Crystals that contain oxygen: band gaps

We run PBE calculations in CP2K on 19 crystals that contain oxygen and collect their band gaps in the table below. The structures we start from come out of an earlier relaxation with PBEsol, not with the method used here. We don't compute the mean atomic mass. It follows directly from the chemical formula.

| crystal | structure | band gap (eV) | mean atomic mass (u) |
|---|---|---|---|
| YAlSi2O7 | C2 | 5.0 | 26 |
| NbBiO4 | P-1 | 2.5 | 61 |
| AlIn3O6 | R3 | 1.8 | 47 |
| SiGeSnCO8 | Imm2 | 1.9 | 30 |
| Ta3NbO8 | Cm | 0.0 | 64 |
| Hf2SiPbO8 | P3m1 | 1.5 | 60 |
| Ta2NbVO10 | Pm | 1.1 | 48 |
| BaRuO3 | cubic perovskite | 0.0 | 57 |
| ScTaO4 | I4_1md | 3.2 | 48 |
| ZrHfTi2O8 | P422 | 3.0 | 41 |
| Li7TaO6 | R3 | 4.6 | 23 |
| LuScGe2O7 | C2 | 4.1 | 43 |
| HfSn3O8 | P2/m | 1.5 | 55 |
| Zn3SnO4 | P4/mmm | 0.0 | 47 |
| ZrTi2Si3O12 | P1 | 4.2 | 26 |
| HfSiO4 | P2/c | 3.9 | 45 |
| HfWO4 | Cmmm | 0.0 | 71 |
| SiO2 | C2 | 5.7 | 20 |
| ZrTi2NbO8 | C2/m | 0.0 | 34 |

The table shows a clear tendency. Crystals whose mean atomic mass is higher mostly have a band gap that is smaller. Not every pair follows it. NbBiO4 has a mean atomic mass of 61 u and ZrTi2NbO8 one of 34 u, but the band gap of NbBiO4 is 2.5 eV, which is larger than the 0.0 eV of ZrTi2NbO8. Another pair that doesn't fit is Hf2SiPbO8 and Zn3SnO4. If you put their numbers side by side, the mean atomic mass is 60 u for Hf2SiPbO8 and 47 u for Zn3SnO4, so Hf2SiPbO8 has the higher mean atomic mass. The band gap, though, is 1.5 eV for Hf2SiPbO8 and 0.0 eV for Zn3SnO4, which makes it larger for Hf2SiPbO8. Averaging the band gap over the 6 crystals that contain silicon gives 3.7 eV. Over the remaining crystals it gives 1.7 eV.